## Calculated effective electron masses for crystals that contain magnesium

For 12 crystals that contain magnesium, the effective electron masses were calculated with AM05 using VASP. The values are given below. Prior to these calculations, the geometries were relaxed using another method, PBEsol. The mean atomic mass in the table is not a result of the calculations but follows directly from the formula.

| crystal | structure | mean atomic mass (u) | electron mass (mₑ) |
|---|---|---|---|
| MgPb2Se2S | Cmc2_1 | 104.78 | 0.183 |
| MgZnCd4Te4Se2 | P3m1 | 100.64 | 0.080 |
| MgCd2Te2Se | P3m1 | 97.22 | 0.102 |
| MgCd2Se2S | Cmc2_1 | 73.19 | 0.146 |
| MgHfO3 | I4/mcm | 50.16 | 0.328 |
| Mg2ZnCdO4 | P4mm | 36.30 | 0.251 |
| Mg2Ge2N3Cl3 | R3 | 34.22 | 0.396 |
| Mg2ZnGeO4 | P4mm | 31.33 | 0.417 |
| Mg3Zn2O5 | R-3m | 28.37 | 0.320 |
| MgS | P6_3mc | 28.18 | 0.261 |
| MgZnSi2N4 | Pc | 25.24 | 0.353 |
| Mg2SiGeO6 | R3 | 24.53 | 0.406 |

Of all entries, Mg2ZnGeO4 has the largest effective electron mass, at 0.417 mₑ, while MgZnCd4Te4Se2 has the smallest effective electron mass, at 0.080 mₑ. Where a crystal has a larger effective electron mass than another, its mean atomic mass is in most cases lower.

Exceptions exist, such as Mg2Ge2N3Cl3 compared with MgS. The effective electron mass of Mg2Ge2N3Cl3 (0.396 mₑ) is larger than that of MgS (0.261 mₑ), but its mean atomic mass (34.22 u) is higher than 28.18 u. This is also observed for Mg2ZnGeO4 and MgZnSi2N4. Here, Mg2ZnGeO4 is found to have the larger effective electron mass of the two (0.417 mₑ, against 0.353 mₑ for MgZnSi2N4), but a mean atomic mass of 31.33 u, which is higher than the 25.24 u of MgZnSi2N4.